### Change in volume per atom and density of states near the Fermi level for a set of point defects in crystals that contain scandium

Listed below are 10 point defects in crystals that contain scandium with their change in volume per atom and density of states near the Fermi level. These are calculated values, obtained with HSE06 in the unnamed code.

```
crystal,crystal structure,defect,change in volume (%),DOS within 0.4 eV of the Fermi level (states/eV per atom)
Sc3InN2,P6_3/mmc,6.25% P,2.401,0.246
Sc4Ge3,I-43d,8.33% Sn,1.555,0.398
Sc5Ge3,P6_3/mcm,"Sn-doped, cell of 32 atoms",1.344,0.423
Y4ScAs5,I4/m,"Ca-doped, cell of 40 atoms",1.206,0.107
Sc2AlSi2,P4/mbm,"Cd-doped, cell of 30 atoms",1.164,0.267
ScS,rock salt,6.25% Se,1.044,0.444
Sc3InN,Pm-3m,"C-doped, cell of 40 atoms",0.733,0.369
ScZr3Co8,R3m,"Lu-doped, cell of 48 atoms",0.517,0.779
Sc4GaPt3,R-3m,"Si-doped, cell of 32 atoms",-0.343,0.429
Sc9ZrIn2,P4/mmm,5.56% Hf,-0.450,0.911
```

At 0.911 states/eV per atom, the density of states near the Fermi level of Sc9ZrIn2 with 5.56% Hf is the highest in the table. That of Ca-doped Y4ScAs5, at 0.107 states/eV per atom, is the lowest. There is a general tendency for the density of states near the Fermi level to be lower where the change in volume per atom is larger. An exception can be seen in Sc4Ge3 with 8.33% Sn, whose change in volume per atom (1.555 %) is larger than that of Ca-doped Y4ScAs5 (1.206 %), while its density of states near the Fermi level (0.398 states/eV per atom) is higher than that of Ca-doped Y4ScAs5 (0.107 states/eV per atom).